## Distance to the site's neighbours and density of states near the Fermi level of point defects in crystals that contain iridium

The table below lists the distance to the site's neighbours and density of states near the Fermi level of 10 point defects in crystals that contain iridium, all calculated with PBE in Quantum ESPRESSO.

```
crystal    crystal structure                                            defect  mean distance to neighbours (Å)  DOS within 0.4 eV of the Fermi level (states/eV per atom)
Al3Ir               P6_3/mmc                                          4.17% Zn                            2.544                                                      0.204
Ir2Si3                 P-3m1                        Ge-doped, cell of 30 atoms                            2.574                                                      0.250
Al8Cu3Ir                C222                                          12.5% Zn                            2.959                                                      0.382
HfIrSi2               Pmn2_1                        As-doped, cell of 32 atoms                            2.720                                                      0.402
Al5CuIr                P-6m2                                            10% Au                            2.896                                                      0.408
KIr4O8                  I4/m                                           12.5% F                            2.292                                                      0.461
Ir3RuO8                 Cmmm                                           12.5% F                            2.112                                                      0.493
IrRu4                  P-3m1                                          12.5% Mn                            2.625                                                      0.926
Co8Ni3Ir3               P3m1                                          12.5% Fe                            2.570                                                      1.215
Rh2Ir              CdI2 type  25% Ag, −1.6% biaxial strain in the (0001) plane                            2.725                                                      1.351
```

Of all the crystals listed, Al8Cu3Ir with 12.5% Zn has the largest distance to the site's neighbours, 2.959 Å, while Ir3RuO8 with 12.5% F has the smallest, 2.112 Å. If we sort the crystals by density of states near the Fermi level, the distance to the site's neighbours values come out in no recognisable order. Among the crystals, 3 contain aluminium. Their distance to the site's neighbours averages 2.800 Å, and that of the other crystals averages 2.517 Å.